# Elastic constant C11, estimated Vickers hardness and lattice parameter c of crystals with the wurtzite structure from calculation

This table holds calculated values, not measured ones: the elastic constant C11, estimated Vickers hardness and lattice parameter c of 10 crystals with the wurtzite structure, obtained with MACE-MPA-0+D3(BJ) in MACE 0.3.16.

| crystal | C11 (GPa) | estimated Vickers hardness (GPa) | c (Å) |
|---|---|---|---|
| AlN | 373.9 | 16.30 | 4.964 |
| GaN | 313.6 | 15.14 | 5.210 |
| InN | 196.4 | 7.75 | 5.741 |
| GaP | 136.1 | 6.13 | 6.341 |
| GaAs | 123.8 | 5.24 | 6.599 |
| InP | 109.0 | 4.22 | 6.854 |
| GaSb | 92.0 | 4.07 | 7.057 |
| AlSb | 93.8 | 3.69 | 7.085 |
| InAs | 87.6 | 3.33 | 7.108 |
| InSb | 68.6 | 2.67 | 7.519 |

The highest elastic constant C11 in the table belongs to AlN, at 373.9 GPa, and the lowest to InSb, at 68.6 GPa. A higher estimated Vickers hardness usually goes with a higher elastic constant C11 here. The tendency does not hold for GaSb and AlSb. The estimated Vickers hardness of GaSb is 4.07 GPa and that of AlSb is 3.69 GPa, but the elastic constant C11 of GaSb, 92.0 GPa, is lower than the 93.8 GPa of AlSb. Of the crystals in the table, 3 contain nitrogen. Their mean elastic constant C11 is 294.6 GPa, while the others average 101.6 GPa. For GaN 313.6 GPa, GaP 136.1 GPa, GaAs 123.8 GPa, GaSb 92.0 GPa, where one element is replaced by the next heavier member of its group, the elastic constant C11 goes down every time.